Electron affinity, band gap and ionisation energy for a set of films with (110) faces

In Quantum ESPRESSO 7.5, we ran WC calculations on 15 films with (110) faces. The table holds the resulting electron affinity, band gap and ionisation energy. The structures used here come from an earlier relaxation with PBE, not with the method of the present calculations.

```
crystal         crystal structure                     film  electron affinity (eV)  band gap (eV)  ionisation energy (eV)
Y2Si2O7(110)                    –   11 Å, O at the surface                   2.098          4.223                     6.3
Y2Si2SO6(110)                   –   11 Å, S at the surface                   2.503          4.119                     6.6
Y2Si2SeO6(110)                  –  11 Å, Se at the surface                   2.625          3.837                     6.5
LiSi2N3(110)                    –   9 Å, Li at the surface                   1.945          3.596                     5.5
NaLiSi4N6(110)                  –   9 Å, Na at the surface                   1.174          3.108                     4.3
TiO2(110)                I4_1/amd                    5.4 Å                   4.440          2.828                     7.3
LiGaS2(110)                 I-42d                   10.0 Å                   3.655          2.644                     6.3
LiCuSi4N6(110)                  –   9 Å, Cu at the surface                   2.764          2.570                     5.3
LiAgSi4N6(110)                  –   9 Å, Ag at the surface                   2.841          1.885                     4.7
AlP(110)              zinc blende                    7.8 Å                   4.393          1.365                     5.8
GaN(110)              zinc blende                   11.3 Å                   4.422          1.363                     5.8
SiGe(110)             zinc blende          9.9 Å, H-capped                   3.494          1.034                     4.5
InP(110)              zinc blende                   12.6 Å                   4.255          0.916                     5.2
BP(110)               zinc blende                    6.4 Å                   5.185          0.573                     5.8
InN(110)              zinc blende                   10.7 Å                   4.861          0.386                     5.2
```

The electron affinity ranges from 1.174 eV for NaLiSi4N6(110) to 5.185 eV for BP(110). Crystals with a larger electron affinity tend to have a smaller band gap.

TiO2(110) and SiGe(110) go against this tendency. The electron affinity is 4.440 eV for TiO2(110) and 3.494 eV for SiGe(110), so it is larger for TiO2(110), but the band gap of TiO2(110) is larger: 2.828 eV compared with 1.034 eV. On average, the electron affinity is 2.430 eV for the 8 crystals that contain silicon. For the remaining crystals it is 4.459 eV.